Computed values of density, formation energy and volume per atom for crystals that contain nickel

This table holds calculated density, formation energy and volume per atom for 11 crystals that contain nickel. I ran the calculations in SIESTA at the WC level. The mean atomic mass is listed for reference and follows from the formula alone.

```
crystal       structure  density (g/cm³)  formation energy (eV/atom)  mean atomic mass (u)  volume per atom (Å³)
Al2CoNi            P2_1            5.929                     -0.5155                 42.90                  12.0
TiNiSi             Pnma            5.783                     -0.9101                 44.88                  12.9
FeNi               P2/m            8.740                     -0.0314                 57.27                  10.9
NiCu               R-3m            9.416                      0.0196                 61.12                  10.8
AlNiCu2Ag            Pm            8.102                      0.0930                 64.13                  13.1
Ni3Ru        Cu3Au type           10.276                      0.1517                 69.29                  11.2
Ni3Cu3Sn2            Pm            9.458                     -0.0700                 75.52                  13.3
Al2Ni2CuAg5          Pm            8.589                      0.1197                 77.42                  15.0
Ni2PdSb4           C2/m            8.533                     -0.1414                101.55                  19.8
NiPd2Sb4             Cm            8.684                     -0.2175                108.37                  20.7
La2NiSiTe6       P4/mmm            6.652                     -0.4980                113.02                  28.2
```

- The volume per atom ranges from 10.8 Å³ for NiCu to 28.2 Å³ for La2NiSiTe6.
- Where the mean atomic mass is higher, the volume per atom tends to be larger too.
- I note NiCu and Al2CoNi as one departure from the rule. The mean atomic mass of NiCu (61.12 u) is higher than that of Al2CoNi (42.90 u), and still its volume per atom, 10.8 Å³, is smaller than 12.0 Å³.